Films with (010) faces and their band gap and ionisation energy

The following table collects calculated values of the band gap and ionisation energy for 12 films with (010) faces. Each value was obtained with vdW-DF-C09, as implemented in SIESTA. Before these calculations, all structures were relaxed with PBEsol.

```
crystal          crystal structure    film  band gap (eV)  ionisation energy (eV)
Bi4PClO4(010)                 C2/m   7.7 Å            1.0                    4.47
GaIn2AsP2(010)                Imm2  12.3 Å            1.0                    4.88
GaIn2As3(010)                   Cc  12.6 Å            0.8                    4.91
AlInCu2O4(010)                C2/m   6.1 Å            0.5                    4.96
Li4TaAlO6(010)                Amm2  10.3 Å            3.2                    5.19
AlB3PN3(010)                    Cm   5.6 Å            1.6                    5.38
Ta2O5(010)                    Pmmn   6.5 Å            1.8                    5.42
KCSN(010)                     Pbcm  16.4 Å            4.1                    5.76
TaNbO5(010)                     Cm   5.8 Å            2.3                    6.03
Li3Al2GaO6(010)               C2/m  12.8 Å            3.5                    6.07
LiHC2O2(010)                   P-1   4.7 Å            2.8                    6.13
V2CdO6(010)                   C2/m   7.1 Å            2.3                    7.02
```

Where the ionisation energy is higher, the band gap is mostly larger too. The tendency does not hold for V2CdO6(010) and KCSN(010): V2CdO6(010) has the higher ionisation energy, 7.02 eV against 5.76 eV, but a smaller band gap, 2.3 eV against 4.1 eV. The band gap ranges from 0.5 eV for AlInCu2O4(010) to 4.1 eV for KCSN(010).